Point defects in crystals that contain gallium: calculated density of states near the Fermi level, distance to the site's neighbours and change in volume per atom

The table below summarises the density of states near the Fermi level, distance to the site's neighbours and change in volume per atom of 13 point defects in crystals that contain gallium. All values were obtained from PBEsol calculations performed in GPAW.

```
crystal	crystal structure	defect	DOS within 0.4 eV of the Fermi level (states/eV per atom)	mean distance to neighbours (Å)	change in volume (%)
GaMoAs	I4mm	11.1% Pb	0.4	3.02	5.32
Cr3Ga	Pm-3n	25% Hg	0.8	2.65	3.62
Zn5Ga	P-6m2	20% Al	0.3	2.79	3.30
Ti6AlGaC2	P4/mmm	16.7% Mg	0.7	2.10	1.77
Ga	Cmce	Sn-doped, cell of 32 atoms	0.2	2.83	1.68
SrGa2	P6/mmm	K-doped, cell of 24 atoms	0.5	3.48	1.11
ScZrGa2Ge2	Amm2	Hf-doped, cell of 36 atoms	0.4	2.95	0.00
Ga2Pt	antifluorite	Zn-doped, cell of 24 atoms	0.4	2.59	-0.22
BaGa6Ir	P4/mmm	K-doped, cell of 32 atoms	0.4	3.44	-0.29
Nb3Ga2	P4/mbm	12.5% Si	0.4	2.63	-0.64
GaB2As3	P3m1	25% Si	0.2	2.37	-0.66
ZrGa3	I4/mmm	Ta-doped, cell of 36 atoms	0.3	2.87	-1.00
Ga2Cu	P4/mmm	25% Si	0.3	2.63	-1.32
```

No clear relationship between the change in volume per atom and the distance to the site's neighbours emerges from this table. The largest distance to the site's neighbours in the table belongs to K-doped SrGa2 (3.48 Å), and the smallest to Ti6AlGaC2 with 16.7% Mg (2.10 Å).